# Table of distance to the site's neighbours and substitution energy for point defects in crystals that contain gallium

Calculated values of the distance to the site's neighbours and substitution energy for 13 point defects in crystals that contain gallium are collected in the table. The calculations used MACE-MPA-0 in MACE 0.3.16.

```
crystal     crystal structure                             defect  mean distance to neighbours (Å)  substitution energy (eV)
GaAl3N4                 P-43m          C-doped, cell of 32 atoms                            1.930                      3.40
GaAlN2                   P3m1         Zn-doped, cell of 32 atoms                            2.015                      1.46
YZnGaO4                   R3m         In-doped, cell of 28 atoms                            2.148                      0.12
GaInN2                    R3m          O-doped, cell of 28 atoms                            2.167                     -2.92
Al2GaIn2N5                R3m         Pb-doped, cell of 30 atoms                            2.201                      1.60
Ta2GaC               P6_3/mmc          B-doped, cell of 32 atoms                            2.225                      0.15
Ga6SbAs3PN                 Cm         Ge-doped, cell of 48 atoms                            2.426                      0.88
ZnGa2S4                     –  Al-doped, sheet, cell of 28 atoms                            2.441                     -1.66
Al2Ga3As5                Imm2         Zn-doped, cell of 30 atoms                            2.476                      0.44
Ga5BAs6                  Pmm2         Sb-doped, cell of 24 atoms                            2.611                      0.67
SrGa2H2                 P-3m1         Ba-doped, cell of 40 atoms                            2.665                      0.02
Ga2Au            antifluorite         Hg-doped, cell of 24 atoms                            2.817                      0.63
Al3Ga3Sb5P               P3m1         Sn-doped, cell of 36 atoms                            2.831                      0.66
```

- Of all the crystals listed, C-doped GaAl3N4 has the highest substitution energy (3.40 eV) and O-doped GaInN2 the lowest (-2.92 eV).
- The distance to the site's neighbours and the substitution energy show no clear relation in this table.
- Similar distance to the site's neighbours does not mean similar substitution energy. For Ge-doped Ga6SbAs3PN and Al-doped ZnGa2S4 the distance to the site's neighbours is 2.426 Å and 2.441 Å, the substitution energy 0.88 eV and -1.66 eV.
- Grouping the crystals helps here: the 5 that contain aluminium have a mean substitution energy of 1.51 eV, the rest a mean of -0.26 eV.

For the defect energies, atoms are taken from or given to the pure elements, and the defects carry no charge.